This table collects calculated minimum direct gap and mean nearest-neighbour distance for 10 crystals that contain potassium. The method throughout is PBEsol, and the program is GPAW 26.7.0. The mean atomic mass listed here follows from the formula alone and is not an output of the calculations.

| crystal | structure | minimum direct gap (eV) | mean atomic mass (u) | mean nearest-neighbour distance (Å) |
|---|---|---|---|---|
| KScHf2O6 | I-42m | 3.3 | 53.7 | 2.15 |
| KCuTe | P4/nmm | 0.7 | 76.7 | 2.91 |
| KLiNb2Se4 | P-3m1 | 1.3 | 68.5 | 2.68 |
| K2InAgF6 | Fm-3m | 1.4 | 41.5 | 2.31 |
| KInS2 | R-3m | 2.2 | 54.5 | 2.77 |
| K2SnCl6 | P4/mnc | 2.7 | 45.5 | 2.62 |
| K2SnAs2S6 | P-3 | 1.6 | 49.0 | 2.47 |
| KCdAs | P4/nmm | 0.2 | 75.5 | 2.98 |
| K2PtS2 | Immm | 1.8 | 67.5 | 2.70 |
| K2GeAs2 | Ibam | 0.9 | 60.1 | 2.82 |

As a rule, crystals with a larger mean nearest-neighbour distance have a smaller minimum direct gap, though the tendency is not strict. Compare KInS2 with K2InAgF6: the mean nearest-neighbour distance of KInS2 is larger (2.77 Å against 2.31 Å), while its minimum direct gap is larger (2.2 eV against 1.4 eV). This runs against the tendency. Of the crystals listed, 3 contain arsenic. Their mean minimum direct gap is 0.9 eV, while that of the others is 1.9 eV. Of the crystals listed, KScHf2O6 has the largest minimum direct gap, at 3.3 eV, and KCdAs has the smallest minimum direct gap, at 0.2 eV.